## Density of states near the Fermi level and mean nearest-neighbour distance of crystals of space group P4/mmm

Using VASP 6.6.1 with PBEsol, the density of states near the Fermi level and mean nearest-neighbour distance were calculated for 14 crystals of space group P4/mmm, and the results are collected in the table below.

| crystal | DOS within 0.2 eV of the Fermi level (states/eV per atom) | mean nearest-neighbour distance (Å) |
|---|---|---|
| Co3BN3 | 0.72 | 1.674 |
| Mn6ZnGaC2 | 0.84 | 2.041 |
| Nb2SnPbO6 | 0.41 | 2.179 |
| Sr2NbBiO6 | 0.13 | 2.218 |
| FeNiSi4 | 0.43 | 2.304 |
| TaCo6Mo | 0.96 | 2.494 |
| Al3NiRu2 | 0.59 | 2.540 |
| Lu6ZnInC2 | 0.69 | 2.545 |
| GaPd5As | 0.12 | 2.554 |
| TlPd5As | 0.15 | 2.580 |
| Nb2CoCu | 0.82 | 2.653 |
| CoPtW6 | 0.93 | 2.728 |
| LiYAg2 | 0.65 | 2.975 |
| SnSb | 0.54 | 3.039 |

TaCo6Mo has the highest density of states near the Fermi level in the table (0.96 states/eV per atom), while the lowest density of states near the Fermi level belongs to GaPd5As (0.12 states/eV per atom). No clear tendency links the mean nearest-neighbour distance to the density of states near the Fermi level in these results.